Crystals that contain silicon: calculated longitudinal speed of sound, mean nearest-neighbour distance and shear modulus

Here I collect 17 crystals that contain silicon and give their longitudinal speed of sound, mean nearest-neighbour distance and shear modulus, each calculated with SevenNet-0 using SevenNet 0.13.0. Keep in mind that some of these crystals exist only on paper, and that these calculations do not show whether all of them can be made.

| crystal | longitudinal speed of sound (km/s) | mean nearest-neighbour distance (Å) | shear modulus (GPa) |
|---|---|---|---|
| Ti2SiGeO8 (C2/m) | 8.992 | 1.8564 | 120.4 |
| SiO2 (P6_222) | 8.637 | 1.6226 | 33.3 |
| MgSiO3 (C2/m) | 7.971 | 1.7114 | 73.2 |
| MgZnSi2O6 (I222) | 7.551 | 1.6995 | 31.7 |
| ScInSi2O7 (C2/c) | 7.543 | 1.7280 | 61.7 |
| LiAlSiGeO6 (C2) | 7.371 | 1.7357 | 59.6 |
| Hf2SiGeO8 (P-1) | 6.799 | 1.8744 | 105.7 |
| HfWSiGeO8 (Imm2) | 6.693 | 1.8726 | 86.6 |
| ZrNbSi4 (C2/m) | 6.412 | 2.5481 | 49.8 |
| SiO2 (P3_221) | 6.088 | 1.6256 | 43.3 |
| Mn2Al2SiGe (P4mm) | 5.402 | 2.4536 | 22.6 |
| Mg2SiGeAs4 (I-4) | 4.480 | 2.4590 | 16.9 |
| Hf3Pt2Si3 (Cmcm) | 4.130 | 2.5359 | 36.1 |
| Si2Sn3 (Cm) | 3.948 | 2.5461 | 16.5 |
| Cd2SiGeAs4 (I-4) | 3.805 | 2.4836 | 15.0 |
| Pt2SiGe (P2_1/m) | 3.296 | 2.4519 | 12.4 |
| Ba3SiS (Pm-3m) | 3.274 | 3.1847 | 13.4 |

A higher shear modulus usually goes with a higher longitudinal speed of sound here. HfWSiGeO8 and SiO2 (P6_222) go against this: with 86.6 GPa against 33.3 GPa, HfWSiGeO8 has the higher shear modulus, while its longitudinal speed of sound (6.693 km/s) is lower than that of SiO2 (P6_222) (8.637 km/s).

Of all the crystals here, Ti2SiGeO8 has the highest longitudinal speed of sound (8.992 km/s), while Ba3SiS has the lowest (3.274 km/s). If I take the 9 crystals that contain oxygen, their longitudinal speeds of sound average 7.516 km/s. For the rest of the table the average is 4.343 km/s.